**Crystals of space group P-42m that contain selenium: lattice parameter a and density**

This brief covers 17 crystals of space group P-42m that contain selenium. Their lattice parameter a and density were calculated with PBEsol, run in VASP 6.6.1.

```
crystal,a (Å),density (g/cm³)
Zn4Te2SeS,5.80,5.377
Hg4Te2SeS,6.28,7.872
Cd4Te2SeS,6.24,5.611
Zr2HfTiSe8,6.52,6.359
Hg4TeSe2S,6.18,7.893
Ga3InTl4Se8,7.97,7.141
FeCu3Se2S2,5.34,5.094
Ga5CuSe8,5.43,5.323
ZnIn2Se4,5.74,5.457
ZrHf2TiSe8,6.43,6.943
TaNbCu6Se8,5.60,6.090
In2CdSe4,5.78,5.519
ZrHf3Se8,6.47,7.579
Zn4TeSeS2,5.61,5.006
Ga2CdSe4,5.48,5.319
Li2AuAsSe4,5.75,5.256
AlGaIn6Se8,7.93,5.753
```

Where the lattice parameter a is larger, the density is mostly higher too. For AlGaIn6Se8 and Hg4TeSe2S the order is different: AlGaIn6Se8 has the larger lattice parameter a (7.93 Å versus 6.18 Å), while its density (5.753 g/cm³) is lower than that of Hg4TeSe2S (7.893 g/cm³). Hg4Te2SeS and Cd4Te2SeS have nearly the same lattice parameter a (6.28 Å and 6.24 Å) but clearly different density: 7.872 g/cm³ against 5.611 g/cm³. Values of density range from 5.006 g/cm³ for Zn4TeSeS2 to 7.893 g/cm³ for Hg4TeSe2S. Averaged over the 3 crystals that contain zirconium, the density is 6.960 g/cm³. The remaining crystals average 5.908 g/cm³.